For 9 crystals that contain titanium, the volume per atom, density of states near the Fermi level and density were calculated in VASP at the PBEsol level and are listed below.

<table>
<tr><th>crystal</th><th>structure</th><th>volume per atom (Å³)</th><th>DOS within 0.2 eV of the Fermi level (states/eV per atom)</th><th>density (g/cm³)</th></tr>
<tr><td>Ti3WC4</td><td>Pm-3m</td><td>9.9</td><td>0.324</td><td>7.9</td></tr>
<tr><td>Hf2TiTaN4</td><td>Cmmm</td><td>10.7</td><td>0.391</td><td>12.5</td></tr>
<tr><td>LaYTi2O6</td><td>I-42m</td><td>11.6</td><td>0.528</td><td>6.0</td></tr>
<tr><td>TiTaN</td><td>P4/nmm</td><td>12.4</td><td>0.473</td><td>10.8</td></tr>
<tr><td>TiNb3Al2C2</td><td>P3m1</td><td>14.1</td><td>0.379</td><td>5.9</td></tr>
<tr><td>TiNbAl2Rh4</td><td>Pmm2</td><td>14.4</td><td>0.717</td><td>8.7</td></tr>
<tr><td>Ti2AlCu</td><td>Cmmm</td><td>14.8</td><td>1.043</td><td>5.2</td></tr>
<tr><td>TiNbCu</td><td>P4/nmm</td><td>15.1</td><td>0.872</td><td>7.5</td></tr>
<tr><td>HfTi8</td><td>Amm2</td><td>16.9</td><td>0.961</td><td>6.1</td></tr>
</table>

Of all entries, HfTi8 has the largest volume per atom at 16.9 Å³, while Ti3WC4 has the smallest at 9.9 Å³. By and large, density of states near the Fermi level increases along with volume per atom across these crystals. Compare TiNb3Al2C2 with LaYTi2O6. The volume per atom of TiNb3Al2C2 is larger (14.1 Å³ against 11.6 Å³), yet its density of states near the Fermi level (0.379 states/eV per atom) is lower than that of LaYTi2O6 (0.528 states/eV per atom). Not all of these crystals are known to be makeable. Calculations of this kind do not settle the question, and some exist only on paper.